### Calculated distance to the site's neighbours and change in volume per atom for point defects in crystals that contain scandium

Calculations with SevenNet-l3i5 in SevenNet 0.13.0 gave the distance to the site's neighbours and change in volume per atom for 11 point defects in crystals that contain scandium, which are tabulated below.

```
crystal      crystal structure                                              defect  mean distance to neighbours (Å)  change in volume (%)
Sc3AlN                   Pm-3m                          Sb-doped, cell of 35 atoms                             3.20                 0.008
ScCuSi                   P-62m                          Ta-doped, cell of 27 atoms                             2.96                −1.508
ScAuSn            half-Heusler                          Sb-doped, cell of 24 atoms                             2.84                 0.050
ScNbSi2                 Pmn2_1   12.5% Ti, −2.4% biaxial strain in the (010) plane                             2.66                −0.094
ScS                       Immm  12.5% Zr, −0.75% biaxial strain in the (110) plane                             2.65                −0.064
Y3Sc2Al2N7                 R3m                           S-doped, cell of 42 atoms                             2.52                 3.703
Y2ScInN4                   R3m                                               25% C                             2.40                 1.352
ScAlIn2O6                   R3                          Pb-doped, cell of 40 atoms                             2.32                 1.720
YScAlN3                   P3m1                           O-doped, cell of 24 atoms                             2.29                 0.408
YSc2Al2InN6                 P1                                             16.7% C                             2.19                 0.536
Sc2Ge2O7                  C2/m                          Sn-doped, cell of 33 atoms                             1.97                 1.990
```

Crystals with a larger change in volume per atom mostly showed a smaller distance to the site's neighbours. The tendency did not hold for S-doped Y3Sc2Al2N7 compared with YSc2Al2InN6 with 16.7% C: with a larger change in volume per atom (3.703 % against 0.536 %), S-doped Y3Sc2Al2N7 had a larger distance to the site's neighbours, 2.52 Å against 2.19 Å. Sb-doped Sc3AlN and ScNbSi2 with 12.5% Ti also departed from the trend. Although the change in volume per atom of Sb-doped Sc3AlN (0.008 %) was larger than that of ScNbSi2 with 12.5% Ti (−0.094 %), the distance to the site's neighbours of Sb-doped Sc3AlN was larger, at 3.20 Å compared with 2.66 Å. Grouping the crystals showed a mean distance to the site's neighbours of 2.30 Å for the 3 that contain indium, against 2.64 Å for all others. The distance to the site's neighbours ranged from 1.97 Å for Sn-doped Sc2Ge2O7 to 3.20 Å for Sb-doped Sc3AlN.